This page collects the calculated band gap and ionisation energy of 11 films with (100) faces, obtained with PBEsol in VASP 6.6.1.

```
crystal          crystal structure                     film  band gap (eV)  ionisation energy (eV)
Sc3Al2N5(100)                 C2/m                   13.2 Å            0.9                   4.050
Al2GaP3(100)                  Imm2                    7.7 Å            1.2                   5.640
AlIn4As3P2(100)              I-4m2                    4.2 Å            1.6                   5.248
Cd3Hg2Se5(100)               I-4m2                    6.5 Å            1.0                   5.421
SiGe(100)                     Pmma          3.9 Å, H-capped            2.1                   4.989
MgF2(100)                   rutile                   13.9 Å            6.4                   9.516
Pb5Te2Se3(100)                C2/m                    6.4 Å            0.8                   4.689
AlGaO3(100)                      –  12 Å, Al at the surface            3.1                   6.832
ScTaO4(100)                  I-4m2                    7.8 Å            3.4                   7.100
Bi2Se3(100)                   Pnma                    5.8 Å            1.0                   5.473
Hf3S2O4(100)                     –    8 Å, S at the surface            1.5                   6.584
```

On the whole, the ionisation energy is higher where the band gap is larger. One exception is SiGe(100) compared with Al2GaP3(100): a larger band gap (2.1 eV against 1.2 eV), but a lower ionisation energy (4.989 eV against 5.640 eV). MgF2(100) has the highest ionisation energy in the table, 9.516 eV, and Sc3Al2N5(100) the lowest ionisation energy, 4.050 eV.